This table gives calculated values of the density and mean nearest-neighbour distance for 17 crystals with the zinc-blende structure. The calculations were carried out with PET-OMAD-S+D3(BJ) in UPET. Unlike the other columns, the mean atomic mass is not calculated but is fixed by the chemical formula.

| crystal | mean atomic mass (u) | density (g/cm³) | mean nearest-neighbour distance (Å) |
|---|---|---|---|
| CdTe | 120 | 6.05 | 2.777 |
| AlSb | 74 | 4.38 | 2.636 |
| GaSb | 96 | 5.78 | 2.614 |
| CdSe | 96 | 5.83 | 2.606 |
| CdS | 72 | 4.99 | 2.499 |
| GaAs | 72 | 5.46 | 2.427 |
| ZnSe | 72 | 5.53 | 2.414 |
| CuBr | 72 | 5.66 | 2.390 |
| GaP | 50 | 4.28 | 2.333 |
| ZnS | 49 | 4.33 | 2.298 |
| BSb | 66 | 6.36 | 2.241 |
| BeSe | 44 | 4.47 | 2.198 |
| SnC | 65 | 6.95 | 2.164 |
| HfC | 95 | 10.32 | 2.151 |
| BeS | 21 | 2.48 | 2.076 |
| BP | 21 | 3.08 | 1.942 |
| GaN | 42 | 6.21 | 1.937 |

The largest mean nearest-neighbour distance in the table belongs to CdTe (2.777 Å), while GaN has the smallest (1.937 Å). The mean nearest-neighbour distance and the mean atomic mass tend to rise together: most crystals with a larger mean nearest-neighbour distance also have a higher mean atomic mass.

A case that does not fit is that of GaP and HfC. The mean nearest-neighbour distance is 2.333 Å for GaP and 2.151 Å for HfC, and the mean atomic mass is 50 u and 95 u, so the crystal with the larger mean nearest-neighbour distance here has the lower mean atomic mass. The mean nearest-neighbour distance does not change in one direction along the series BSb 2.241 Å, AlSb 2.636 Å, GaSb 2.614 Å, even though only one element is replaced by the next one down its group.